**Calculated surface energy, density of states near the Fermi level, work function and mean nearest-neighbour distance of films with (100) faces**

Here we compare 16 films with (100) faces by their surface energy, density of states near the Fermi level, work function and mean nearest-neighbour distance. The values are not measured but calculated, with r2SCAN in the unnamed code.

```
crystal         crystal structure    film  surface energy (J/m²)  DOS within 0.2 eV of the Fermi level (states/eV per atom)  work function (eV)  mean nearest-neighbour distance (Å)
TiWO4(100)                   Pmma   5.9 Å                   1.10                                                       0.17                 3.8                                 1.86
TiNbO4(100)                 I-4m2   3.9 Å                   0.70                                                       0.37                 3.8                                 1.87
SrCu2O3(100)                 Pmmn   9.9 Å                   1.04                                                       0.52                 4.2                                 1.99
HfTi5N6(100)                 C2/m  12.9 Å                   1.79                                                       0.43                 2.7                                 2.09
NiSi(100)                    Pnma   5.2 Å                   2.32                                                       0.65                 5.0                                 2.26
V2CoRhGe2(100)             Pmn2_1   3.7 Å                   1.95                                                       1.04                 4.7                                 2.33
ThRh2Si2(100)              I4/mmm   6.1 Å                   1.99                                                       0.73                 4.1                                 2.50
NbMo5(100)                   P2/m   5.5 Å                   3.32                                                       1.08                 3.9                                 2.52
Y2Ni2Ge(100)                 Immm   6.1 Å                   1.46                                                       0.75                 3.4                                 2.55
ZrPtGe2(100)               Pmn2_1   4.1 Å                   1.18                                                       0.41                 4.6                                 2.62
Nb5W2(100)                 I4/mmm   4.8 Å                   2.89                                                       0.77                 3.5                                 2.64
ThGaSi(100)                 I-4m2   6.2 Å                   1.26                                                       0.52                 3.8                                 2.65
Pt3W(100)                  I4/mmm   5.9 Å                   2.62                                                       0.93                 5.3                                 2.68
Ta8W(100)                  I4/mmm   9.8 Å                   2.72                                                       0.87                 3.8                                 2.75
Ta8Pt(100)                 I4/mmm   9.6 Å                   3.34                                                       1.04                 3.9                                 2.77
BaSi(100)                    Cmcm   7.4 Å                   0.92                                                       0.75                 3.1                                 2.92
```

As a rule, though not always, the crystals whose density of states near the Fermi level is higher are also those whose surface energy is higher. The tendency has exceptions. One is BaSi(100), which has a higher density of states near the Fermi level than HfTi5N6(100) (0.75 states/eV per atom against 0.43 states/eV per atom) but a surface energy of 0.92 J/m², lower than the 1.79 J/m² of HfTi5N6(100). Another counter-example is provided by V2CoRhGe2(100) and Nb5W2(100). Of the two, V2CoRhGe2(100) has the higher density of states near the Fermi level (1.04 states/eV per atom against 0.77 states/eV per atom), but its surface energy (1.95 J/m²) is lower than that of Nb5W2(100) (2.89 J/m²). Averaged over the 3 crystals that contain titanium, the density of states near the Fermi level is 0.32 states/eV per atom. Over the remaining crystals it is 0.77 states/eV per atom.